The table below lists the density and minimum direct gap of 18 crystals of space group Cm, all calculated with PBEsol in the unnamed code.

```
crystal       density (g/cm³)  minimum direct gap (eV)
SiGe7                     5.0                    0.190
HfSiGeN4                  7.4                    0.363
Si3Ge                     3.2                    0.507
Ga3In4AsP6                4.7                    0.733
AlBAs2                    4.4                    0.803
Si7Ge                     2.7                    0.820
CdSn5O6                   6.6                    0.905
AlGa4As4P                 4.8                    0.943
Zn3CdSe4                  5.5                    0.946
Al7Sb4As3                 4.1                    0.997
ZnSiO3                    4.7                    1.093
Al3InAs4                  4.3                    1.189
Y3Al2GaIn2N8              6.4                    1.447
Cs4P2S5                   3.2                    2.184
NbGa2SbO8                 5.3                    2.628
YAlGa2O6                  5.1                    2.975
La5ScO9                   6.3                    3.752
La5LuO9                   7.3                    3.878
```

If you compare the minimum direct gap with the density, you will not find a consistent pattern in this table. Grouping the crystals gives the following means for the density: 5.9 g/cm³ for the 6 that contain oxygen, and 4.6 g/cm³ for the remainder.